The table below lists the elastic constant C12 and formation energy of 13 crystals that contain sulfur, which I calculated with PET-MAD-S 1.6+D3(BJ) in UPET 0.3.1.

| crystal | C12 (GPa) | formation energy (eV/atom) |
|---|---|---|
| In8Te2Se3S3 (P3m1) | 22 | -0.6264 |
| Sb2Te2S (P3m1) | 23 | -0.1916 |
| ScInS2 (R-3m) | 24 | -1.5929 |
| Zr2HfSe3S3 (P3m1) | 24 | -1.7290 |
| Al8Se7S (P3m1) | 26 | -0.8368 |
| Hg7Se2S5 (I-4m2) | 37 | -0.2581 |
| Mg3Se2S (P3m1) | 39 | -1.5461 |
| BeCdSeS (R3m) | 40 | -0.8701 |
| Sn3Se4S2 (R3) | 41 | -0.4835 |
| Zn4HgSe2S3 (R3m) | 51 | -0.8047 |
| MgCdHgS3 (P3m1) | 53 | -0.9413 |
| Al2CS (P3m1) | 61 | -0.6270 |
| WS2 (P6_3/mmc) | 72 | -1.0106 |

I get the highest formation energy for Sb2Te2S, at -0.1916 eV/atom, and the lowest formation energy for Zr2HfSe3S3, at -1.7290 eV/atom. Set side by side, the formation energies and elastic constants C12 of these crystals show no clear pattern. Similar formation energy does not mean similar elastic constant C12 here: In8Te2Se3S3 (-0.6264 eV/atom, 22 GPa) and Al2CS (-0.6270 eV/atom, 61 GPa).